### A table of electron affinity, ionisation energy, band gap and surface energy for films with (100) faces

The table below lists the electron affinity, ionisation energy, band gap and surface energy of 7 films with (100) faces, all calculated with r2SCAN in VASP 6.6.1.

| crystal | crystal structure | film | electron affinity (eV) | ionisation energy (eV) | band gap (eV) | surface energy (J/m²) |
|---|---|---|---|---|---|---|
| KNa2AsO4(100) | I-42m | 5.7 Å | 2.203 | 6.20 | 4.002 | 0.551 |
| SiO2(100) | I4_1/amd | 7.0 Å | 2.206 | 7.45 | 5.243 | 1.383 |
| GaAlN2(100) | P-4m2 | 11.0 Å | 3.348 | 5.79 | 2.443 | 2.280 |
| In3SbAsP(100) | Imm2 | 8.7 Å | 3.998 | 4.90 | 0.898 | 0.524 |
| Pb4Te3S(100) | C2/m | 14.5 Å | 4.112 | 5.37 | 1.262 | 0.380 |
| Mg4HgTe5(100) | I-4 | 15.3 Å | 4.843 | 5.81 | 0.970 | 0.588 |
| HfSi4C5(100) | I-4 | 7.1 Å | 5.090 | 5.25 | 0.156 | 3.723 |

For these crystals, electron affinity and surface energy do not follow each other in any clear way. Of all entries, HfSi4C5(100) has the highest surface energy at 3.723 J/m², and Pb4Te3S(100) has the lowest surface energy at 0.380 J/m².